Calculated bulk modulus, Poisson's ratio and Young's modulus for crystals that contain arsenic

The table below lists the bulk modulus, Poisson's ratio and Young's modulus of 9 crystals that contain arsenic, as calculated with MACE-MPA-0 in MACE 0.3.16.

| crystal | bulk modulus (GPa) | Poisson's ratio | Young's modulus (GPa) |
|---|---|---|---|
| Ag8SbAs3 (Amm2) | 73.35 | 0.4250 | 33 |
| Cs4Si2As3P (Cm) | 23.04 | 0.3374 | 22 |
| In5As4P (I-4m2) | 55.80 | 0.3252 | 59 |
| Al5SbAs4 (R3m) | 74.51 | 0.3145 | 83 |
| GaIn2AsP2 (I-4m2) | 63.91 | 0.3074 | 74 |
| Al3AsP2 (Imm2) | 93.55 | 0.3033 | 110 |
| Al4Ga2SbAs4P (C222) | 72.70 | 0.2930 | 90 |
| LiZnAs (half-Heusler) | 60.30 | 0.2721 | 82 |
| Mg2Sb3AsO12 (Cmm2) | 167.28 | 0.2547 | 246 |

Of the crystals listed, Mg2Sb3AsO12 has the highest Young's modulus, 246 GPa, and Cs4Si2As3P the lowest, 22 GPa. As the Poisson's ratio increases, the Young's modulus mostly decreases. Al3AsP2 and LiZnAs form an exception: with Poisson's ratio values of 0.3033 and 0.2721, the Young's modulus of Al3AsP2 (110 GPa) is higher than that of LiZnAs (82 GPa).